The table lists the effective hole mass, mean nearest-neighbour distance and effective electron mass of 10 crystals that contain aluminium, calculated with HSE06 in VASP 6.6.1.

```json
[
  {"crystal": "AlHgSbSe", "structure": "R3m", "hole mass (mₑ)": 0.2, "mean nearest-neighbour distance (Å)": 2.547, "electron mass (mₑ)": 0.07},
  {"crystal": "AlInAs2", "structure": "P3m1", "hole mass (mₑ)": 0.2, "mean nearest-neighbour distance (Å)": 2.505, "electron mass (mₑ)": 0.09},
  {"crystal": "AlCd2CuTe4", "structure": "I-42m", "hole mass (mₑ)": 0.3, "mean nearest-neighbour distance (Å)": 2.690, "electron mass (mₑ)": 0.12},
  {"crystal": "Zn2AlAgSe4", "structure": "I-42m", "hole mass (mₑ)": 0.4, "mean nearest-neighbour distance (Å)": 2.446, "electron mass (mₑ)": 0.15},
  {"crystal": "AlN", "structure": "rock salt", "hole mass (mₑ)": 0.6, "mean nearest-neighbour distance (Å)": 2.015, "electron mass (mₑ)": 0.38},
  {"crystal": "Zn2AlAgS4", "structure": "I-42m", "hole mass (mₑ)": 0.7, "mean nearest-neighbour distance (Å)": 2.318, "electron mass (mₑ)": 0.22},
  {"crystal": "Al4C3", "structure": "R-3m", "hole mass (mₑ)": 0.7, "mean nearest-neighbour distance (Å)": 1.960, "electron mass (mₑ)": 0.34},
  {"crystal": "Na2AlGaS4", "structure": "I-4", "hole mass (mₑ)": 0.7, "mean nearest-neighbour distance (Å)": 2.389, "electron mass (mₑ)": 0.30},
  {"crystal": "AlHgNO", "structure": "Pmma", "hole mass (mₑ)": 1.1, "mean nearest-neighbour distance (Å)": 1.861, "electron mass (mₑ)": 0.57},
  {"crystal": "Al2TeS2", "structure": "I4_1md", "hole mass (mₑ)": 1.7, "mean nearest-neighbour distance (Å)": 2.335, "electron mass (mₑ)": 0.50}
]
```

In this set, the mean nearest-neighbour distance is largest for AlCd2CuTe4 (2.690 Å) and smallest for AlHgNO (1.861 Å). As the effective electron mass rises, the mean nearest-neighbour distance mostly drops, though not in every case. Compare Al2TeS2 and Al4C3: Al2TeS2 has the larger effective electron mass, 0.50 mₑ against 0.34 mₑ, yet its mean nearest-neighbour distance of 2.335 Å is larger than the 1.960 Å found for Al4C3.